Change in volume per atom and density of states near the Fermi level across point defects in crystals that contain tungsten

Let me start with what is in the table: 16 point defects in crystals that contain tungsten and their change in volume per atom and density of states near the Fermi level, each value from an unnamed-code calculation with PBEsol.

| crystal | crystal structure | defect | change in volume (%) | DOS within 0.4 eV of the Fermi level (states/eV per atom) |
|---|---|---|---|---|
| WB3 | R-3m | Al-doped, cell of 32 atoms | 3.482 | 0.113 |
| TiWO5 | Pmn2_1 | 5% F | -0.463 | 0.134 |
| WMoSi4 | Imma | 16.7% Mn | -1.085 | 0.161 |
| ReWO6 | Pmma | 8.33% As | 4.272 | 0.204 |
| Ta2W2Si7Ge | Cm | Al-doped, cell of 48 atoms | 0.077 | 0.246 |
| WSiGe | I4mm | 20% In | 4.096 | 0.273 |
| WP2 | C2/m | As-doped, cell of 36 atoms | 0.615 | 0.304 |
| ThWB4 | Cmmm | Mo-doped, cell of 24 atoms | -0.059 | 0.320 |
| TaWC | P3m1 | Si-doped, cell of 27 atoms | 3.082 | 0.354 |
| NbAl6W | P4/mmm | 2.08% Zn | -0.186 | 0.399 |
| TaW7N8 | Pm | Ti-doped, cell of 32 atoms | -0.536 | 0.437 |
| NbCrW2N4 | P3m1 | 4.17% S | 1.990 | 0.450 |
| W2C | Pbcn | Cl-doped, cell of 24 atoms | 3.662 | 0.490 |
| Pt2W | Immm | Ta-doped, cell of 27 atoms | 0.484 | 0.500 |
| W2B | I4/mcm | Ta-doped, cell of 24 atoms | 0.579 | 0.524 |
| TaW2C | R-3m | Bi-doped, cell of 28 atoms | 0.784 | 0.527 |

Nothing in the table has a change in volume per atom above that of ReWO6 with 8.33% As, 4.272 %, or below that of WMoSi4 with 16.7% Mn, -1.085 %. Sorting these crystals by change in volume per atom tells us nothing clear about their density of states near the Fermi level.